For 11 crystals that contain silicon we tabulate the densities of states near the Fermi level. These are computed results, obtained with PBEsol using PySCF 2.15.1. The geometries used here come from an earlier relaxation with r2SCAN. We include the mean atomic mass for comparison, but it is derived from the formula rather than from the calculations.

```
crystal   structure  DOS within 0.2 eV of the Fermi level (states/eV per atom)  mean atomic mass (u)
SiC            P3m1                                                       0.18                    20
WSi2C3         P3m1                                                       0.26                    46
Co3PdSi4         R3                                                       0.44                    49
Co3PtSi4         R3                                                       0.44                    61
RuSi      NiAs type                                                       0.54                    65
Rh3Si2        P-3m1                                                       0.23                    73
WSi2       fluorite                                                       0.73                    80
HfRuSi        P-62m                                                       0.41                   103
HfSi           Pnma                                                       0.23                   103
PdPtSi         Amm2                                                       0.22                   110
HfReSi        P-62m                                                       0.25                   131
```

Across the table, the density of states near the Fermi level does not follow the mean atomic mass in any clear way. For the density of states near the Fermi level, the extremes are WSi2 (0.73 states/eV per atom) and SiC (0.18 states/eV per atom), the former being the highest and the latter the lowest.